Calculated mean nearest-neighbour distance, effective hole mass and band gap of crystals of space group P6_3/mmc

This data set lists the mean nearest-neighbour distance, effective hole mass and band gap of 6 crystals of space group P6_3/mmc, all calculated with optB88-vdW in CP2K 2026.2.

\begin{tabular}{lrrr}
\hline
crystal & mean nearest-neighbour distance (Å) & hole mass (mₑ) & band gap (eV) \\
\hline
LiTaTe2 & 2.8540 & 0.900 & 0.58 \\
WSe2 & 2.5574 & 0.898 & 1.02 \\
ScN & 2.1458 & 0.347 & 0.48 \\
NaS & 2.5538 & 0.949 & 1.10 \\
MgBrF & 2.1671 & 1.713 & 3.54 \\
LiTaSe2 & 2.6466 & 0.777 & 0.70 \\
\hline
\end{tabular}

Among the crystals listed, the largest band gap belongs to MgBrF (3.54 eV) and the smallest band gap to ScN (0.48 eV). In general, the effective hole mass follows the band gap: where the band gap is larger, the effective hole mass is usually larger too. One departure from this trend is WSe2: its band gap of 1.02 eV is larger than that of LiTaTe2 (0.58 eV), yet its effective hole mass, 0.898 mₑ, is smaller than the 0.900 mₑ of LiTaTe2.